Crystals of space group Pm that contain tin compared by band gap, shear modulus and bulk modulus

For each of 12 crystals of space group Pm that contain tin the table gives band gap, shear modulus and bulk modulus from PBEsol calculations run in the unnamed code.

```
crystal     band gap (eV)  shear modulus (GPa)  bulk modulus (GPa)
CuAg2Sn               0.0                29.23                 108
Si7Sn                 0.0                50.10                  83
MgGaInSnN4            0.5                66.51                 140
Si5Ge3SnC3            0.0                61.05                 103
MgGa2SnN4             0.9                76.89                 152
Ge3Sn3N8              0.7                47.69                 120
Si2GeSn3N8            1.3                51.58                 148
Si5Ge6Sn              0.2                51.04                  75
Si5SnC6               0.8               158.11                 203
Si5GeSnC5             0.0               104.90                 161
HfGeSn2O8             1.7                44.36                 168
Si2GeSnO8             2.3               142.23                 246
```

Crystals with a higher bulk modulus tend to have a larger band gap. Not every pair fits. Although the bulk modulus of Si5GeSnC5 is higher than that of Ge3Sn3N8 (161 GPa, 120 GPa), its band gap, 0.0 eV, is smaller than the 0.7 eV of Ge3Sn3N8.

Measured band gaps are usually larger than those calculated with PBEsol.